Computed volume per atom and minimum direct gap for crystals that contain aluminium

For this table we took 15 crystals that contain aluminium and ran r2SCAN+D3(BJ) calculations in GPAW to get their volume per atom and minimum direct gap. The mean atomic mass in the table was not a calculated result. It followed directly from the formula.

| crystal | structure | volume per atom (Å³) | minimum direct gap (eV) | mean atomic mass (u) |
|---|---|---|---|---|
| AlN | rock salt | 8.18 | 6.64 | 20.5 |
| AlF3 | ReO3 type | 11.76 | 9.41 | 21.0 |
| AlBN2 | P-6m2 | 12.26 | 2.95 | 16.5 |
| AlBSbN | P-6m2 | 18.11 | 0.37 | 43.4 |
| LiAlS2 | P3m1 | 19.43 | 2.16 | 24.5 |
| AlGa3P4 | P3m1 | 20.32 | 1.94 | 45.0 |
| Al2GaP3 | I-4m2 | 20.33 | 2.19 | 36.1 |
| Al3As2P | Imm2 | 21.84 | 1.94 | 43.6 |
| Al4As3P | I-42m | 22.04 | 1.81 | 45.5 |
| Ga3AlAs4 | P3m1 | 22.59 | 1.18 | 67.0 |
| AlSe | P6_3mc | 24.84 | 2.69 | 53.0 |
| Al2TeSe | R3m | 27.97 | 1.85 | 65.1 |
| InAlSb2 | P-4m2 | 31.49 | 1.11 | 96.3 |
| InAlSb2 | P3m1 | 31.60 | 0.96 | 96.3 |
| LaAlTe3 | P3m1 | 35.90 | 0.79 | 109.7 |

We saw volume per atom follow mean atomic mass in the main, so that a higher mean atomic mass usually went with a larger volume per atom. One exception was AlN against AlBN2. AlN had the higher mean atomic mass (20.5 u against 16.5 u), yet its volume per atom was smaller, 8.18 Å³ against 12.26 Å³. The largest volume per atom in the table belonged to LaAlTe3 (35.90 Å³), and the smallest volume per atom belonged to AlN (8.18 Å³).